### Distance to the site's neighbours and change in volume per atom across point defects in crystals that contain selenium

For 13 point defects in crystals that contain selenium I calculated the distance to the site's neighbours and change in volume per atom with r2SCAN, using VASP, and collected the results below.

| crystal | crystal structure | defect | mean distance to neighbours (Å) | change in volume (%) |
|---|---|---|---|---|
| Cd3Te2Se | P31m | 25% As | 2.5978 | −4.06 |
| SnSeS | Imma | Cr-doped, cell of 24 atoms | 2.4768 | −2.45 |
| MgCd2Te2Se | P3m1 | As-doped, cell of 24 atoms | 2.5913 | −2.27 |
| InCuSe2 | I-42d | 25% Si | 2.4803 | −2.13 |
| ZnCd4Se5 | I-4m2 | 10% P | 2.5203 | −1.41 |
| Hg4Te3Se | P-43m | S-doped, cell of 32 atoms | 2.6240 | −0.72 |
| VCu3Se4 | P-43m | Ni-doped, cell of 32 atoms | 2.3420 | −0.51 |
| Cd3Se2S | R3 | As-doped, cell of 24 atoms | 2.5988 | 0.86 |
| Cd2TeSe | P-4m2 | In-doped, cell of 32 atoms | 2.8165 | 0.99 |
| Cd3Hg3Se5S | P3m1 | Te-doped, cell of 36 atoms | 2.8054 | 1.10 |
| Sn4PbSe5 | I4/mmm | 10% Cl | 3.1110 | 1.20 |
| Mg2SeS | P-4m2 | Br-doped, cell of 32 atoms | 2.8091 | 1.25 |
| Cd4Se3S | P3m1 | Bi-doped, cell of 32 atoms | 2.8258 | 1.60 |

Bi-doped Cd4Se3S has the largest change in volume per atom in the table at 1.60 %, and Cd3Te2Se with 25% As the smallest at −4.06 %. Crystals with a larger distance to the site's neighbours mostly have a larger change in volume per atom as well, though not in every case. Cd3Te2Se with 25% As and Ni-doped VCu3Se4 go against this. Cd3Te2Se with 25% As has the larger distance to the site's neighbours of the two (2.5978 Å against 2.3420 Å), yet its change in volume per atom is smaller: −4.06 % against −0.51 %. A similar distance to the site's neighbours doesn't mean a similar change in volume per atom. As-doped MgCd2Te2Se has 2.5913 Å and As-doped Cd3Se2S has 2.5988 Å, but their change in volume per atom comes out at −2.27 % and 0.86 %.